Band gap and ionisation energy of films that contain tin

Each row is one of 13 films that contain tin. The columns give the band gap and ionisation energy. These are calculated values (PBE0@PBE, GPAW). Before these calculations, the structures were relaxed with a different method, PBEsol.

```
crystal            crystal structure                    film  band gap (eV)  ionisation energy (eV)
Ge2SnTe2Se(11-20)               P3m1                   6.3 Å           1.32                     5.1
K2Sn2SbAs(10-10)                   –  7 Å, Sb at the surface           1.40                     4.0
PtSnS4(110)                     Imma                   7.6 Å           1.97                     6.8
Si3GeSn2(100)                  I-4m2         6.2 Å, H-capped           2.34                     5.3
SnPbSeS(11-20)                   R3m                   4.2 Å           2.57                     5.4
Ca2ZrSnS6(010)                P2_1/c                   3.5 Å           2.82                     6.3
MgSnO2(010)                   P2_1/m                   7.0 Å           3.47                     5.7
Na2CdSnSe4(010)                 C2/m                   4.0 Å           3.65                     6.6
Hf2Sn3O10(001)                     –  8 Å, Hf at the surface           4.09                     6.8
SnF2(001)                   P4_12_12                   6.1 Å           4.75                     6.7
SnSiO4(110)                   C222_1                  10.2 Å           5.00                    10.1
HfSnO4(010)                   P2_1/m                   6.9 Å           5.27                     8.6
Mg2SnO4(010)                    Pbam                   9.8 Å           5.45                     8.4
```

Compare the band gap and ionisation energy columns. Mostly, where the band gap is larger, the ionisation energy is higher too. Not all crystals follow it. MgSnO2(010) has a larger band gap than PtSnS4(110), 3.47 eV versus 1.97 eV. Its ionisation energy, however, is lower: 5.7 eV versus 6.8 eV. The band gap is largest for Mg2SnO4(010) (5.45 eV) and smallest for Ge2SnTe2Se(11-20) (1.32 eV). Take the 5 crystals that contain oxygen. On average, their band gap is 4.66 eV. The other crystals average 2.60 eV.